Below are the elastic constant C33, shear modulus, elastic constant C44 and density for 7 crystals that contain strontium. All values come from MACE-MPA-0 calculations that I ran in MACE 0.3.16.

| crystal | C33 (GPa) | shear modulus (GPa) | C44 (GPa) | density (g/cm³) |
|---|---|---|---|---|
| Sr4LiMg (I422) | 22 | 8.47 | 9.8 | 2.445 |
| SrSc2SnO6 (R3) | 189 | 61.99 | 57.3 | 4.871 |
| SrCu3O4 (P4/mmm) | 57 | 33.45 | 12.0 | 5.133 |
| Sr3VMoO7 (I4mm) | 217 | 58.78 | 56.0 | 5.258 |
| Ba2SrNb3O9 (P-3m1) | 235 | 72.03 | 87.4 | 6.184 |
| SrGdCuO4 (I4mm) | 219 | 61.52 | 67.7 | 6.905 |
| BaSrOsO4 (I4mm) | 202 | 37.85 | 38.2 | 7.687 |

Sorting the table by density puts most crystals in a similar order by elastic constant C33, so a higher density usually means a higher elastic constant C33. An example against the trend: BaSrOsO4 has a higher density than Ba2SrNb3O9, 7.687 g/cm³ compared with 6.184 g/cm³, and still a lower elastic constant C33, 202 GPa compared with 235 GPa. The density ranges from 2.445 g/cm³ for Sr4LiMg to 7.687 g/cm³ for BaSrOsO4.